Below, 7 point defects in crystals that contain iron are listed together with their density of states near the Fermi level and maximum atomic spin moment. All values were obtained from calculations with LDA in GPAW. The structures used had been relaxed beforehand with PBE.

```
crystal      crystal structure                      defect  DOS within 0.4 eV of the Fermi level (states/eV per atom)  max. spin moment of an atom (μB)
FeB                       Pnma                      25% Co                                                       0.80                              1.18
Al2Fe3Mo3C2              P-4m2                    16.7% Cr                                                       0.96                              1.61
HfFe2              cubic Laves                      25% Zr                                                       0.96                              1.72
Fe                         bcc  Ag-doped, cell of 32 atoms                                                       1.04                              2.19
Fe7Co                    Im-3m  Pt-doped, cell of 32 atoms                                                       0.92                              2.39
FeCu2GeS4                I-42m  Al-doped, cell of 32 atoms                                                       0.42                              3.08
FeRh                 CsCl type                      25% Mn                                                       1.12                              3.42
```

In the present data, the density of states near the Fermi level and the maximum atomic spin moment are not related in any evident way.